Each row of the table belongs to one of 10 sheets that contain lead and shows its minimum direct gap and energy above the bulk, as VASP calculates them with r2SCAN+rVV10.

| crystal | form | minimum direct gap (eV) | energy above the bulk (J/m²) |
|---|---|---|---|
| PbSe | 3 layers | 1.320 | 0.50 |
| PbBr2 | 4 layers | 2.961 | 0.18 |
| ZnPbO2 | 3 layers | 1.656 | 0.47 |
| SnPbTe2 | 3 layers | 0.494 | 0.49 |
| PbPTe3 | 2 layers | 1.361 | 0.25 |
| PbIBr | single layer | 3.482 | 0.17 |
| PbI2 | 2 layers | 2.877 | 0.18 |
| MgPbO2 | single layer | 2.573 | 0.26 |
| PbSb2Te4 | single layer | 1.202 | 0.31 |
| PbO | 4 layers | 2.046 | 0.31 |

As a rule, the energy above the bulk is lower where the minimum direct gap is larger. The tendency does not hold for PbO and PbPTe3. Although PbO has a larger minimum direct gap (2.046 eV against 1.361 eV), its energy above the bulk is higher than that of PbPTe3 (0.31 J/m² against 0.25 J/m²). The 3 crystals that contain tellurium have a mean minimum direct gap of 1.019 eV, the others a mean of 2.416 eV. The minimum direct gap ranges from 0.494 eV for SnPbTe2 to 3.482 eV for PbIBr.